### Crystals of three elements, with calculated effective electron mass and band gap

The following 7 crystals of three elements were calculated with PBE+D3(BJ) in GPAW, and the table reports their effective electron mass and band gap. The crystal structures used here had previously been relaxed with PBE.

```
crystal          electron mass (mₑ)  band gap (eV)
AlPO4 (P6_3mc)                0.601           5.36
Cd3HgS4 (P3m1)                0.079           0.56
Rb2BrF (P4/mbm)               0.415           3.59
Al2B3As5 (C2)                 0.360           0.99
Mg3ZnO4 (Cmmm)                0.299           3.20
Al2B3Sb5 (C2)                 0.308           0.72
MgZn3Se4 (Cm)                 0.115           1.40
```

Among the crystals listed, AlPO4 has the largest band gap, at 5.36 eV, while Cd3HgS4 has the smallest, at 0.56 eV. A larger effective electron mass usually goes with a larger band gap in this table. Al2B3As5 and Mg3ZnO4 run counter to this tendency. Al2B3As5 has the larger effective electron mass of the two, 0.360 mₑ against 0.299 mₑ, but a smaller band gap, 0.99 eV against 3.20 eV. With PBE+D3(BJ), calculated band gaps usually fall below the measured values.